For 12 sheets that contain sulfur we calculated the electron affinity and minimum direct gap with rev-vdW-DF2 in CP2K 2026.2, and the results are in the table below. These calculations start from structures that had already been relaxed with PBE+D3(BJ).

```
crystal             form  electron affinity (eV)  minimum direct gap (eV)
ZnPS3           2 layers                     3.9                     2.38
ReSeS       single layer                     4.0                     1.38
In3Se2S         2 layers                     4.8                     1.11
PtS2            3 layers                     4.9                     1.11
Hf3Se5S         2 layers                     5.2                     0.79
ZrHf2Se2S4  single layer                     5.3                     0.93
HfS2            5 layers                     5.4                     1.86
ZrHf3S8         2 layers                     5.4                     1.11
ZrHfS4      single layer                     5.5                     1.14
ZrHfSn2S8   single layer                     5.5                     1.57
Zr2HfS6     single layer                     5.6                     1.25
Hf3TiS8         2 layers                     5.8                     0.59
```

The largest electron affinity in the table belongs to Hf3TiS8 (5.8 eV), the smallest electron affinity to ZnPS3 (3.9 eV). In this table the minimum direct gap and the electron affinity do not seem to be related in any clear way. The mean electron affinity is 5.5 eV for the 8 crystals that contain hafnium and 4.4 eV for all other crystals in the table.